This table gives the band gap and effective electron mass for 8 crystals that contain aluminium. The values come from calculations with PBE+D3(BJ), done in GPAW.

| crystal | band gap (eV) | electron mass (mₑ) |
|---|---|---|
| Al2AsPSe4S4 (P2) | 1.3 | 0.7 |
| Al5Ga3Te3Se3S2 (Pm) | 0.9 | 0.5 |
| AlAuSe2 (Pmn2_1) | 0.4 | 0.4 |
| AlGaO3 (Pmn2_1) | 2.2 | 0.4 |
| AlInSe3 (Cm) | 0.5 | 0.4 |
| AlGaS3 (Pmn2_1) | 1.4 | 0.3 |
| AlGaIn2O6 (R3) | 2.0 | 0.2 |
| AlGaSe3 (Pmn2_1) | 0.6 | 0.2 |

The band gap ranges from 0.4 eV for AlAuSe2 to 2.2 eV for AlGaO3. In this table, the effective electron mass and the band gap show no clear relation.